Band gaps of crystals that contain indium

We calculated the band gaps of 14 crystals that contain indium with HSE06@PBE, using GPAW. The results are collected in the table. The crystal structures had been relaxed with PBE+D3(BJ) before these calculations. Unlike the other columns, the mean atomic mass followed directly from the formula.

```
crystal,mean atomic mass (u),band gap (eV)
In2Cd2O5 (P-3m1),59.38,1.659
Ga3InSeS3 (P3m1),62.39,1.903
Ga3InSe2S2 (Pm),68.26,1.708
LiInPI (R3m),69.91,1.210
Al2GaInSe6 (Cm),71.23,1.127
Al4In4Te2Se3S3 (P3m1),72.22,0.736
GaInSeS (Cm),73.89,1.410
AlGa2InSe4 (P3m1),74.64,1.497
InSbI3Cl3 (P3),90.45,2.784
Ga2In2TeSe3 (Pm),91.70,0.870
AlInTe2 (P-6m2),99.25,1.000
In8Te2Se5S (P3m1),100.04,0.770
GaInTe2 (P3m1),109.94,0.532
InTe (P6_3/mmc),121.21,0.710
```

As a tendency, a larger band gap went with a lower mean atomic mass in this table. The trend did not hold for InSbI3Cl3 and LiInPI: InSbI3Cl3 had the larger band gap (2.784 eV, against 1.210 eV for LiInPI), but its mean atomic mass, 90.45 u, was higher than that of LiInPI, 69.91 u.

Calculations of this kind do not show whether all of these crystals can be made, and some of them exist only on paper.